Computed density of states near the Fermi level and defect formation energy for a set of point defects in crystals that contain sulfur

The table below collects the density of states near the Fermi level and defect formation energy for 11 point defects in crystals that contain sulfur. Every value comes from a PBE+D3(BJ) calculation carried out in VASP.

| crystal | crystal structure | defect | DOS within 0.4 eV of the Fermi level (states/eV per atom) | defect formation energy (eV) |
|---|---|---|---|---|
| TiS2 | CdI2 type | Ti vacancy, cell of 26 atoms | 0.367 | 3.08 |
| TaSn2S6 | P-3m1 | Sn-on-S antisite (site 1 of 3), cell of 36 atoms | 0.283 | 1.90 |
| TaNbMo2S8 | P-6m2 | H interstitial, cell of 37 atoms | 0.282 | −0.50 |
| NbWS4 | P-6m2 | S vacancy (next to 3 Nb), cell of 23 atoms | 0.285 | 2.82 |
| NbMo3S8 | P-6m2 | S vacancy (site 4 of 4), cell of 35 atoms | 0.212 | 2.83 |
| TaMoSe3S | P3m1 | H interstitial, cell of 25 atoms | 0.265 | −0.75 |
| TaWSe2S2 | P-6m2 | Se-on-S antisite, cell of 24 atoms | 0.364 | 0.45 |
| TaWS4 | P-3m1 | S-on-W antisite, cell of 36 atoms | 0.419 | 5.83 |
| V2TeS3 | P3m1 | S-on-Te antisite, cell of 24 atoms | 0.568 | −1.35 |
| Pt2Se3S | Cm | S vacancy, cell of 35 atoms | 0.282 | 2.18 |
| Nb2W2Se3S5 | P3m1 | S-on-Se antisite (site 2 of 3), cell of 48 atoms | 0.367 | −0.58 |

There is no evident connection between the density of states near the Fermi level and the defect formation energy of the crystals listed here. The defect formation energy is highest for the S-on-W antisite in TaWS4, with 5.83 eV, and lowest for the S-on-Te antisite in V2TeS3, with −1.35 eV. The H interstitial in TaNbMo2S8 and the S vacancy in NbWS4 have nearly the same density of states near the Fermi level, 0.282 states/eV per atom and 0.285 states/eV per atom, but clearly different defect formation energies, −0.50 eV and 2.82 eV. Every defect is treated as neutral, and its energy is given for the exchange of atoms with the pure elements.